**Crystals that contain zirconium: shear modulus, band gap and effective hole mass**

For 7 crystals that contain zirconium, the shear modulus, band gap and effective hole mass were calculated with rev-vdW-DF2 in VASP and are given in the table.

```
crystal	shear modulus (GPa)	band gap (eV)	hole mass (mₑ)
ZrS2 (CdI2 type)	26	0.740	0.690
ZrSeS (P3m1)	25	0.459	0.297
ZrSeS (P2/m)	25	0.301	0.344
ZrHfS4 (P3m1)	23	0.875	0.760
ZrPtSe2S2 (Pm)	22	0.387	0.715
ZrS2 (P6_3mc)	22	0.880	0.766
ZrPt2S6 (P-31m)	10	0.912	0.718
```

Among the crystals listed, the shear modulus is highest for ZrS2 (CdI2 type) at 26 GPa and lowest for ZrPt2S6 at 10 GPa. The effective hole mass mostly decreases as the shear modulus increases. An exception is ZrS2 (CdI2 type): its shear modulus is higher than that of ZrSeS (P3m1) (26 GPa against 25 GPa), yet its effective hole mass is larger (0.690 mₑ against 0.297 mₑ).